### Shear modulus and density of crystals of three elements

The table below lists shear modulus and density for 13 crystals of three elements, all calculated with MACE-MPA-0 in MACE 0.3.16.

```
crystal   structure  shear modulus (GPa)  density (g/cm³)
Mg4TeS3        Amm2                 14.3             2.57
TiSiO4       I4_1md                140.8             4.16
NaTe2O6       Fd-3m                 49.9             4.30
Nb3Co8Mo      P-4m2                 73.6             9.29
Ir3RuSe8        R-3                 95.3             9.82
Co7W3Mo3        R3m                101.9            12.71
TlAg3Se2       C2/m                  8.7             7.63
Sc2CN        P4/mmm                101.9             3.90
Ga2Ge2O7      Fd-3m                 45.4             6.03
SrCeH6         R-3m                 50.2             4.68
ScAlAs2    I4_1/amd                 34.7             4.65
YZrN2          R-3m                134.2             6.47
GaNi5P       P4/mmm                 71.8             8.01
```

Comparing density with shear modulus across the table, I don't see a clear pattern. Of all entries, TiSiO4 shows the highest shear modulus, 140.8 GPa, and TlAg3Se2 the lowest, 8.7 GPa.